# Values of outward shift of the neighbours and maximum shift of a host atom for oxygen vacancies

Calculated outward shift of the neighbours and maximum shift of a host atom are given here for 13 oxygen vacancies. The method is MACE-MPA-0, and the program is MACE.

<table>
<tr><th>crystal</th><th>crystal structure</th><th>defect</th><th>mean outward shift of neighbours (Å)</th><th>max. shift of a host atom (Å)</th></tr>
<tr><td>Ta2Zn3O8</td><td>C2/c</td><td>O vacancy (site 4 of 4), cell of 25 atoms</td><td>−0.11</td><td>0.6</td></tr>
<tr><td>Al2Ga2GeO8</td><td>Cm</td><td>O vacancy (site 4 of 8), cell of 25 atoms</td><td>−0.08</td><td>0.5</td></tr>
<tr><td>HfGeO4</td><td>Cmmm</td><td>O vacancy (next to 1 Ge and 2 Hf), −0.8% biaxial strain in the (010) plane, cell of 23 atoms</td><td>−0.09</td><td>0.5</td></tr>
<tr><td>Na2MoO4</td><td>spinel</td><td>O vacancy, cell of 27 atoms</td><td>0.37</td><td>0.4</td></tr>
<tr><td>LaYO3</td><td>Cm</td><td>O vacancy (site 1 of 9), cell of 29 atoms</td><td>0.14</td><td>0.3</td></tr>
<tr><td>ScAlO3</td><td>R3c</td><td>O vacancy, cell of 69 atoms</td><td>0.19</td><td>0.3</td></tr>
<tr><td>MgZnO2</td><td>P4/mmm</td><td>O vacancy (next to 4 Mg and 2 Zn), cell of 31 atoms</td><td>−0.04</td><td>0.3</td></tr>
<tr><td>Zn4CdO5</td><td>Cm</td><td>O vacancy (site 4 of 5), cell of 29 atoms</td><td>−0.20</td><td>0.2</td></tr>
<tr><td>VSeO4</td><td>P2_1/c</td><td>O vacancy (next to 1 Se and 2 V), cell of 47 atoms</td><td>0.07</td><td>0.2</td></tr>
<tr><td>KLaTi2O6</td><td>Amm2</td><td>O vacancy (site 2 of 4), cell of 29 atoms</td><td>0.05</td><td>0.2</td></tr>
<tr><td>MoO3</td><td>ReO3 type</td><td>O vacancy, cell of 31 atoms</td><td>0.09</td><td>0.1</td></tr>
<tr><td>CdAs2O6</td><td>P-31m</td><td>O vacancy, cell of 26 atoms</td><td>0.02</td><td>0.1</td></tr>
<tr><td>BaSrNb2O6</td><td>P4/mmm</td><td>O vacancy (site 3 of 3), cell of 29 atoms</td><td>−0.03</td><td>0.0</td></tr>
</table>

In this table the outward shift of the neighbours and the maximum shift of a host atom show no clear relation.